# Results: elastic constant C11, formation energy and transverse speed of sound of crystals of space group Pa-3

Below are the elastic constant C11, formation energy and transverse speed of sound of 8 crystals of space group Pa-3. Every value was computed with MACE-MPA-0 using MACE 0.3.16.

```
crystal  C11 (GPa)  formation energy (eV/atom)  transverse speed of sound (km/s)
PdTe2        90.49                     -0.3378                              1.69
PtSe2       144.31                     -0.2185                              1.80
PdSe2       100.71                     -0.2812                              1.86
PtSb2       172.59                     -0.4712                              2.13
SnP2        112.91                     -0.0104                              2.77
AlAs        103.94                     -0.3402                              2.98
PtP2        392.10                     -0.6978                              3.46
RuO2        448.57                     -1.0556                              3.96
```

On the whole, crystals with a higher transverse speed of sound also have a higher elastic constant C11, though the trend is not strict. Comparing AlAs and PtSe2 shows an exception. The transverse speed of sound is higher for AlAs (2.98 km/s) than for PtSe2 (1.80 km/s). The elastic constant C11, however, is lower for AlAs (103.94 GPa) than for PtSe2 (144.31 GPa). The elastic constant C11 ranges from 90.49 GPa for PdTe2 up to 448.57 GPa for RuO2.